**Crystals of space group P-43m: minimum optical phonon frequency and transverse speed of sound**

The following table covers 15 crystals of space group P-43m and gives their minimum optical phonon frequency and transverse speed of sound as calculated with MACE-MPA-0 in MACE.

| crystal | min. optical phonon at Γ (cm⁻¹) | transverse speed of sound (km/s) |
|---|---|---|
| Ge5C3 | 118.23 | 3.3 |
| Cu3SbS4 | 71.11 | 2.0 |
| NaSrIn3P4 | 51.67 | 1.7 |
| Rb4VS4 | 20.89 | 1.2 |
| SrLiIn3P4 | 51.31 | 1.9 |
| NaHfCu3Se4 | 58.65 | 1.5 |
| Mg3Sb2P4 | 91.16 | 2.1 |
| Na3LiI4 | 32.13 | 1.0 |
| Zn3CdO4 | 93.43 | 2.4 |
| Si3P4 | 121.75 | 3.8 |
| Hf4CoIr3Sb4 | 81.63 | 2.4 |
| Zr4CoIr3Sb4 | 100.46 | 2.6 |
| Sn5C3 | 89.09 | 2.2 |
| V4Ni4Si3Pb | 96.31 | 2.8 |
| Zr3GeO8 | 120.01 | 3.7 |

The transverse speed of sound and the minimum optical phonon frequency mostly increase together across the table. One exception is SrLiIn3P4 compared with NaHfCu3Se4. Its transverse speed of sound is higher (1.9 km/s against 1.5 km/s), while its minimum optical phonon frequency is lower (51.31 cm⁻¹ against 58.65 cm⁻¹). Si3P4 tops the table in minimum optical phonon frequency with 121.75 cm⁻¹. Rb4VS4 sits at the bottom with 20.89 cm⁻¹.